Listed here are band gap, effective hole mass and effective electron mass for 10 crystals that contain gallium. They were obtained from calculations with SIESTA at the RPBE level.

```
crystal,band gap (eV),hole mass (mₑ),electron mass (mₑ)
Al2GaInO6 (R3),2.7,2.2,0.27
ScGaO3 (R3m),1.9,0.6,0.28
GaCuSeS (Cc),0.4,0.3,0.08
LaGa2BiO6 (R32),2.3,1.6,0.42
AlGaInP3 (P3m1),1.0,0.3,0.11
ScAlGaN3 (Imm2),1.7,0.5,0.51
NbGaC2 (P6_3mc),0.3,0.7,0.34
YAlGaN3 (Imm2),1.2,0.4,0.17
AlGa5N6 (Cm),2.0,0.4,0.18
AlGaO3 (R3m),2.7,0.8,0.29
```

- Splitting the table by whether the crystals contain oxygen gives mean band gaps of 2.4 eV for those 4 crystals and 1.1 eV for the others.
- In general, the band gap is larger where the effective hole mass is larger. The relation is a tendency, not a rule.
- NbGaC2 and AlGa5N6 do not follow this tendency. NbGaC2 has the larger effective hole mass (0.7 mₑ against 0.4 mₑ), but its band gap (0.3 eV) is smaller than that of AlGa5N6 (2.0 eV).